# Table of outward shift of the neighbours and defect formation energy for point defects in crystals that contain oxygen

In this exercise we work with 7 point defects in crystals that contain oxygen, whose outward shift of the neighbours and defect formation energy were computed at the PBEsol+D3(BJ) level in SIESTA.

| crystal | crystal structure | defect | mean outward shift of neighbours (Å) | defect formation energy (eV) |
|---|---|---|---|---|
| MgZnO2 | R3m | Mg-on-Zn antisite, cell of 28 atoms | 0.00 | -2.3 |
| MgO | Pm-3n | O vacancy, cell of 23 atoms | -0.01 | 0.9 |
| LiO | P6_3/mmc | O vacancy, cell of 31 atoms | -0.22 | 1.2 |
| Li2O | antifluorite | Li vacancy, cell of 47 atoms | 0.14 | 4.0 |
| Zn5CdO6 | R3 | O vacancy (site 3 of 4), cell of 23 atoms | -0.21 | 4.3 |
| Si3SnO8 | Cmmm | O vacancy (next to 3 Si), cell of 23 atoms | -0.02 | 6.7 |
| La2Sn2O7 | Fd-3m | O vacancy (next to 4 La), cell of 43 atoms | 0.01 | 7.4 |

No clear connection between outward shift of the neighbours and defect formation energy can be read from these values. At the top of the range stands the O vacancy in La2Sn2O7, with a defect formation energy of 7.4 eV. At the bottom stands the Mg-on-Zn antisite in MgZnO2, with -2.3 eV. Here the defects carry no charge, and the energies assume atoms are exchanged with the pure elements.